## Computed distance to the site's neighbours and change in volume per atom for a set of point defects in crystals that contain aluminium

The table below lists the distance to the site's neighbours and change in volume per atom of 15 point defects in crystals that contain aluminium. All values were calculated with PBE in Quantum ESPRESSO.

```
crystal      crystal structure                                           defect  mean distance to neighbours (Å)  change in volume (%)
ScAlAs2                   R-3m                                          12.5% S                             2.73                 -1.02
TiAl                      Pmmm                                         8.33% Zn                             2.89                 -0.63
Al3In3SbAs5                 Cm                                         16.7% Zn                             2.51                 -0.25
MgAl                      R-3m                       Ge-doped, cell of 32 atoms                             3.04                  0.08
TiAl6W                  P4/mmm                       Nb-doped, cell of 32 atoms                             2.81                  0.20
AlInP2                     R3m                       Sn-doped, cell of 52 atoms                             2.56                  0.33
AlGa2N3                     Cm                                          5.56% C                             1.97                  0.75
AlIn5P6                     Pm                       As-doped, cell of 24 atoms                             2.63                  0.93
AlIn7N8                     Pm                        Y-doped, cell of 32 atoms                             2.23                  0.95
Sc2AlN3                 P4/nmm                       Sn-doped, cell of 48 atoms                             2.22                  1.16
AlRh                 CsCl type                                         6.25% Mo                             2.63                  1.36
Al2CuAg                   P2/m  25% Ge, +2.4% biaxial strain in the (001) plane                             2.83                  1.37
Al3InO6                     R3                       Hg-doped, cell of 40 atoms                             2.27                  4.44
TaNbAl10                  P312                                           10% Sn                             2.94                  4.64
Al3GaSb2P2                 R3m                                           25% Te                             2.76                  6.33
```

Of the crystals in the table, Al3GaSb2P2 with 25% Te has the largest change in volume per atom, 6.33 %, and ScAlAs2 with 12.5% S has the smallest, -1.02 %. We find no clear connection between change in volume per atom and distance to the site's neighbours among these crystals.